### Computed volume per atom, formation energy, minimum optical phonon frequency and maximum zone-centre phonon frequency without LO shift across crystals that contain silver

Below are 6 crystals that contain silver with their volume per atom, formation energy, minimum optical phonon frequency and maximum zone-centre phonon frequency without LO shift. Each value was computed in VASP at the r2SCAN level.

\begin{tabular}{lrrrrr}
\hline
crystal & structure & volume per atom (Å³) & formation energy (eV/atom) & min. optical phonon at Γ (cm⁻¹) & max. phonon at Γ, no LO shift (cm⁻¹) \\
\hline
Ba2AgSb & Heusler & 36.1 & -0.86 & 56.3 & 92.0 \\
In3AgSb2Te2 & P-4m2 & 34.7 & -0.30 & 28.5 & 181.1 \\
AgAuTe4 & P2/c & 29.4 & -0.09 & 42.8 & 169.6 \\
Ag3SBr & R3 & 22.4 & -0.28 & 42.1 & 267.7 \\
Mg2AgSb & Heusler & 21.2 & -0.11 & 65.5 & 188.7 \\
Ti3Ag & Cu3Au type & 17.0 & 0.12 & 157.7 & 242.5 \\
\hline
\end{tabular}

The volume per atom is largest for Ba2AgSb and smallest for Ti3Ag. The two values are 36.1 Å³ and 17.0 Å³. A larger volume per atom usually goes with a lower formation energy in this table.

AgAuTe4 goes against this. Its volume per atom is larger than that of Ag3SBr (29.4 Å³ against 22.4 Å³). Yet its formation energy is higher (−0.09 eV/atom against −0.28 eV/atom). Mean volume per atom: 30.7 Å³ for the 3 crystals that contain antimony, 22.9 Å³ for the others.